Please find below the Fermi velocity, net spin moment per atom and mean nearest-neighbour distance of 9 crystals that contain cobalt, which I calculated with r2SCAN+rVV10 in VASP.

| crystal | mean Fermi velocity (×10⁵ m/s) | net moment per atom (μB) | mean nearest-neighbour distance (Å) |
|---|---|---|---|
| FeCoNi2 (Heusler) | 3.9 | 1.594 | 2.4367 |
| CoO (rock salt) | 0.9 | 1.500 | 2.0988 |
| CoNi (CsCl type) | 3.6 | 1.308 | 2.4149 |
| MnCo2Ge (Heusler) | 5.4 | 1.254 | 2.4573 |
| CoPt (CsCl type) | 4.6 | 1.208 | 2.6110 |
| CoPd (WC type) | 3.7 | 1.157 | 2.6128 |
| CrCo2Ge (Heusler) | 2.8 | 1.000 | 2.4589 |
| CoCu (WC type) | 5.4 | 0.889 | 2.4670 |
| TiCo (CsCl type) | 4.1 | 0.446 | 2.5818 |

Of the crystals in the table, FeCoNi2 has the largest net spin moment per atom, at 1.594 μB, and TiCo has the smallest net spin moment per atom, at 0.446 μB. The net spin moment per atom and the mean nearest-neighbour distance tend to move in opposite directions: crystals with a larger net spin moment per atom mostly show a smaller mean nearest-neighbour distance. For CoPt and CrCo2Ge the tendency is reversed. The net spin moment per atom is 1.208 μB for CoPt and 1.000 μB for CrCo2Ge, while the mean nearest-neighbour distance is 2.6110 Å and 2.4589 Å, so that the mean nearest-neighbour distance of CoPt is larger despite its larger net spin moment per atom.